# Crystals of three elements and their calculated density, volume per atom and formation energy

rev-vdW-DF2 calculations with CP2K were performed for 7 crystals of three elements, and the resulting density, volume per atom and formation energy are given in the table.

```
crystal           density (g/cm³)  volume per atom (Å³)  formation energy (eV/atom)
CsAgCl2 (P4/nmm)             4.13                31.307                       -1.38
Ge7Sn3Pb2 (Cm)               5.84                30.310                        0.17
GaPbTe (R-3m)                6.69                33.483                       -0.05
La2BiN (P4/nmm)              7.40                28.081                       -1.31
LiAuSb (P4_222)              7.76                23.226                       -0.15
PtMoTe4 (C2/m)               8.23                26.958                       -0.06
HfTa3C2 (C2/m)              14.49                14.237                       -0.71
```

As a general tendency, crystals whose volume per atom is larger have a lower density. This tendency is not followed by GaPbTe and CsAgCl2. Although the volume per atom of GaPbTe is larger (33.483 Å³ against 31.307 Å³), its density of 6.69 g/cm³ is higher than the 4.13 g/cm³ of CsAgCl2. The mean atomic mass of GaPbTe, 134.84 u, exceeds that of CsAgCl2, 77.92 u, and this is why GaPbTe is the denser crystal even though its volume per atom is larger. The largest volume per atom is found for GaPbTe (33.483 Å³), the smallest for HfTa3C2 (14.237 Å³).